# Elemental crystals: linear thermal expansion coefficient at 300 K, longitudinal speed of sound, density and Grüneisen parameter

The 9 elemental crystals in the following table were each treated with PET-OMAD-S in UPET, and the table shows the calculated linear thermal expansion coefficient at 300 K, longitudinal speed of sound, density and Grüneisen parameter.

```
crystal        linear thermal expansion at 300 K (×10⁻⁶/K)  longitudinal speed of sound (km/s)  density (g/cm³)  Grüneisen parameter at 300 K
Al (fcc)                                                18                                 6.9            2.769                           1.8
Ga (Cmce)                                               21                                 3.9            6.067                           1.7
Ag (fcc)                                                17                                 3.9           10.788                           2.4
Te (P3_121)                                              1                                 3.2            6.658                           0.1
Tc (fcc)                                                 7                                 5.9           11.547                           1.9
Au (P6_3/mmc)                                           16                                 3.1           19.302                           3.3
Pd (R-3m)                                               11                                 4.5           12.121                           2.4
Zr (hcp)                                                 7                                 4.3            6.745                           1.0
Sr (fcc)                                                24                                 2.7            2.800                           1.0
```

If the crystals are compared in pairs, the one with the higher density usually also has the larger Grüneisen parameter. Te and Al go against this tendency. The density is higher for Te (6.658 g/cm³) than for Al (2.769 g/cm³), whereas the Grüneisen parameter of Te, 0.1, is smaller than that of Al, 1.8. Au has the highest density in the table, at 19.302 g/cm³, whereas the lowest density belongs to Al, at 2.769 g/cm³.